For 13 crystals that contain oxygen, the formation energy, mean nearest-neighbour distance and band gap below were calculated with PBEsol in Quantum ESPRESSO.

```
crystal,structure,formation energy (eV/atom),mean nearest-neighbour distance (Å),band gap (eV)
TiSiO4,I-4,-2.95,1.6509,4.12
Sr3VPO8,R3m,-2.97,1.8201,3.81
LaTaO4,P2_1/c,-3.32,2.0293,3.47
La2SeO6,C2/c,-2.45,1.9750,3.28
YNbO4,P-1,-3.23,1.9816,3.27
SrCaO2,P-6m2,-2.82,2.4495,3.04
Hf2TiSnPb4O12,I4mm,-2.26,2.0764,2.34
SrCaTi2O6,I-42m,-3.26,2.0574,2.23
ZrTiO4,P2_1/c,-3.29,1.9685,2.17
RbScRu2O6,I-42m,-1.59,2.0427,0.00
AgWO3,cubic perovskite,-1.46,2.1088,0.00
GaAgSO,P3m1,-0.54,2.1485,0.00
Ti2O,CdI2 type,-1.93,2.1109,0.00
```

As a tendency, the mean nearest-neighbour distance is smaller where the band gap is larger. SrCaO2 breaks this tendency: its band gap is larger than that of RbScRu2O6 (3.04 eV against 0.00 eV), yet its mean nearest-neighbour distance is larger (2.4495 Å against 2.0427 Å). Another exception follows from LaTaO4 and ZrTiO4. Although LaTaO4 has a larger band gap (3.47 eV, against 2.17 eV for ZrTiO4), its mean nearest-neighbour distance is larger: 2.0293 Å against 1.9685 Å. At 2.4495 Å, the mean nearest-neighbour distance of SrCaO2 is the largest. At 1.6509 Å, that of TiSiO4 is the smallest.